**Table of density and mean nearest-neighbour distance for crystals that contain indium**

The table covers 17 crystals that contain indium. Their density and mean nearest-neighbour distance were obtained from calculations with MACE-MPA-0 in MACE. Mean atomic masses are taken from the chemical formula, not calculated.

| crystal | structure | mean atomic mass (u) | density (g/cm³) | mean nearest-neighbour distance (Å) |
|---|---|---|---|---|
| AlGa2InO6 | P-3m1 | 37.7 | 5.7 | 1.98 |
| Sc5In2N7 | I4/mmm | 39.5 | 5.5 | 2.25 |
| ScAlIn2O6 | R3 | 39.8 | 5.7 | 2.01 |
| Al2GaIn3O9 | P-3m1 | 40.8 | 6.2 | 1.98 |
| Al2GaInP4 | Cm | 45.3 | 3.4 | 2.40 |
| YAlInN3 | C2/m | 45.5 | 6.1 | 2.14 |
| Y2GaInN4 | P2/m | 52.3 | 6.7 | 2.32 |
| Y3In2N5 | R-3m | 56.6 | 6.7 | 2.41 |
| Sr2TaInO6 | C2/m | 56.7 | 6.8 | 2.13 |
| Al4InPb | P2/m | 71.7 | 5.5 | 2.86 |
| AlGa4InAs6 | P3m1 | 72.5 | 4.9 | 2.50 |
| In3As2P | P3m1 | 87.5 | 5.1 | 2.63 |
| InCu | P4/nmm | 89.2 | 8.1 | 2.69 |
| Mg2GaIn2Hg | Pm | 91.4 | 6.6 | 2.97 |
| InBSb2 | Cm | 92.3 | 6.8 | 2.32 |
| ScGaInSb3 | I4mm | 99.1 | 6.0 | 2.88 |
| In4CuPd | I422 | 104.9 | 8.5 | 2.82 |

Across the table, mean nearest-neighbour distance and mean atomic mass largely rise together. Al4InPb has a larger mean nearest-neighbour distance than InBSb2, 2.86 Å against 2.32 Å, but a lower mean atomic mass, 71.7 u against 92.3 u. This runs against the trend.

Al2GaInP4 versus Sr2TaInO6 is a further counterexample: the mean nearest-neighbour distance is larger for Al2GaInP4 (2.40 Å against 2.13 Å), whereas the mean atomic mass is lower for Al2GaInP4 (45.3 u against 56.7 u). For Al4InPb and ScGaInSb3 the mean nearest-neighbour distance nearly matches (2.86 Å, 2.88 Å), while the mean atomic mass clearly does not (71.7 u, 99.1 u).